Below, the band gaps of 10 crystals of four elements are shown. These values were obtained from HSE06@PBE calculations in GPAW. Before these calculations, the structures had been relaxed with PBEsol. The mean atomic mass is fixed by the formula. It is not obtained from the calculations.

```json
[
  {"crystal": "Mg3ZnSO3 (Amm2)", "band gap (eV)": 2.4, "mean atomic mass (u)": 27.29},
  {"crystal": "KAl2AgF8 (Cmmm)", "band gap (eV)": 5.4, "mean atomic mass (u)": 29.41},
  {"crystal": "Sr2MgB2S6 (C2/m)", "band gap (eV)": 2.6, "mean atomic mass (u)": 37.59},
  {"crystal": "LaYAl2O6 (Fm-3m)", "band gap (eV)": 4.9, "mean atomic mass (u)": 37.78},
  {"crystal": "Mg2ZrHfO6 (P4/mmm)", "band gap (eV)": 2.2, "mean atomic mass (u)": 41.43},
  {"crystal": "YAlIn2N4 (P3m1)", "band gap (eV)": 1.8, "mean atomic mass (u)": 50.19},
  {"crystal": "AlGaAsP (Pmc2_1)", "band gap (eV)": 1.8, "mean atomic mass (u)": 50.65},
  {"crystal": "SrBiSbO6 (P312)", "band gap (eV)": 3.3, "mean atomic mass (u)": 57.15},
  {"crystal": "ZnCdTeSe (Pmm2)", "band gap (eV)": 1.4, "mean atomic mass (u)": 96.09},
  {"crystal": "Na2SnPbI6 (P4/mmm)", "band gap (eV)": 0.9, "mean atomic mass (u)": 113.33}
]
```

When the crystals are compared, a higher mean atomic mass is usually matched by a smaller band gap. LaYAl2O6 is an exception. Its mean atomic mass is higher than that of Mg3ZnSO3 (37.78 u against 27.29 u). Yet its band gap, 4.9 eV, is larger than that of Mg3ZnSO3, 2.4 eV. SrBiSbO6 and Mg2ZrHfO6 form a further exception. Mean atomic mass: 57.15 u for SrBiSbO6, 41.43 u for Mg2ZrHfO6. So the higher mean atomic mass belongs to SrBiSbO6. Band gap: 3.3 eV for SrBiSbO6, 2.2 eV for Mg2ZrHfO6. Against the tendency, the band gap of SrBiSbO6 is larger. Nearly equal mean atomic mass does not mean equal band gap here. Sr2MgB2S6 has 37.59 u and 2.6 eV. LaYAl2O6 has 37.78 u and 4.9 eV.

Calculations of this kind do not show whether all of these crystals can be made. Some of them exist only on paper.